Screening of crystals that contain carbon: minimum direct gaps

Listed below are the minimum direct gaps of 11 crystals that contain carbon, as obtained from calculations at the WC level with GPAW 26.7.0. The geometries were taken from an earlier relaxation with PBEsol. It should be added that the mean atomic mass follows from the formula alone and is not an outcome of the calculations.

<table>
<tr><th>crystal</th><th>minimum direct gap (eV)</th><th>mean atomic mass (u)</th></tr>
<tr><td>Si4GeC (P-1)</td><td>0.5</td><td>32.8</td></tr>
<tr><td>GeSe4C (C2/m)</td><td>0.6</td><td>66.8</td></tr>
<tr><td>ZrSi7C8 (P3m1)</td><td>1.0</td><td>24.0</td></tr>
<tr><td>TiSiC2 (P3m1)</td><td>1.0</td><td>25.0</td></tr>
<tr><td>HfSiC2 (R3m)</td><td>1.2</td><td>57.6</td></tr>
<tr><td>Si2SnCO8 (Imm2)</td><td>2.4</td><td>26.2</td></tr>
<tr><td>B2CS (R3m)</td><td>2.8</td><td>16.4</td></tr>
<tr><td>Si7GeC8 (P3m1)</td><td>3.3</td><td>22.8</td></tr>
<tr><td>SiC2N4 (Pn-3m)</td><td>4.2</td><td>15.4</td></tr>
<tr><td>SiC (zinc blende)</td><td>4.5</td><td>20.0</td></tr>
<tr><td>CaMgC2O6 (R-3)</td><td>5.5</td><td>18.4</td></tr>
</table>

On the whole, a higher mean atomic mass is accompanied by a smaller minimum direct gap. One departure from the trend concerns Si2SnCO8 and ZrSi7C8. With 26.2 u against 24.0 u, Si2SnCO8 has the higher mean atomic mass, but its minimum direct gap (2.4 eV) is larger than that of ZrSi7C8 (1.0 eV).